**Point defects in crystals that contain oxygen compared by distance to the site's neighbours, substitution energy and gap between filled and empty levels**

This table covers 16 point defects in crystals that contain oxygen. Its columns give the distance to the site's neighbours, substitution energy and gap between filled and empty levels, computed with r2SCAN using VASP.

```
crystal    crystal structure                      defect  mean distance to neighbours (Å)  substitution energy (eV)  gap between filled and empty levels (eV)
Sr4As2O               I4/mmm  Ge-doped, cell of 35 atoms                            3.396                     2.436                                       0.3
Na6BrClO2              Fm-3m   I-doped, cell of 40 atoms                            3.234                     0.666                                       2.7
KLaTi2O6              P4/mmm  Ba-doped, cell of 40 atoms                            2.834                     4.244                                       0.0
SrCaTi2O6              I-42m  Pb-doped, cell of 40 atoms                            2.772                     4.722                                       2.5
Nb4Ag2O11                R3c  Cl-doped, cell of 34 atoms                            2.601                     4.397                                       0.0
Ag3SO4F                P-43m  Na-doped, cell of 36 atoms                            2.384                    -3.522                                       1.3
YBiO4               I4_1/amd  Pb-doped, cell of 24 atoms                            2.384                     7.830                                       0.0
SrCO3                   R-3c  Cd-doped, cell of 40 atoms                            2.351                     4.768                                       4.7
ScTaO4                  P2/c  Pb-doped, cell of 24 atoms                            2.292                     8.095                                       0.0
Zr3TiO8                I-42m  Nb-doped, cell of 48 atoms                            2.172                     3.306                                       0.9
PbTiO3                  P4mm  Lu-doped, cell of 40 atoms                            2.143                     1.602                                       0.0
TiGeO4               P-42_1m  Sc-doped, cell of 24 atoms                            2.066                     1.491                                       0.0
SrTiO3      cubic perovskite   H-doped, cell of 40 atoms                            2.020                     4.502                                       0.0
SrSiO3      cubic perovskite  Ge-doped, cell of 40 atoms                            1.899                     2.777                                       3.0
SiO2                P4_2/mnm  Al-doped, cell of 24 atoms                            1.853                     0.994                                       0.0
W3MoO12                 Pmm2   V-doped, cell of 32 atoms                            1.822                     1.763                                       0.0
```

Pb-doped ScTaO4 has the highest substitution energy here, 8.095 eV. Na-doped Ag3SO4F has the lowest, -3.522 eV. Does the distance to the site's neighbours follow the substitution energy? In this table, not in any clear way. These are neutral defects. Their energies count atoms as exchanged with the pure elements.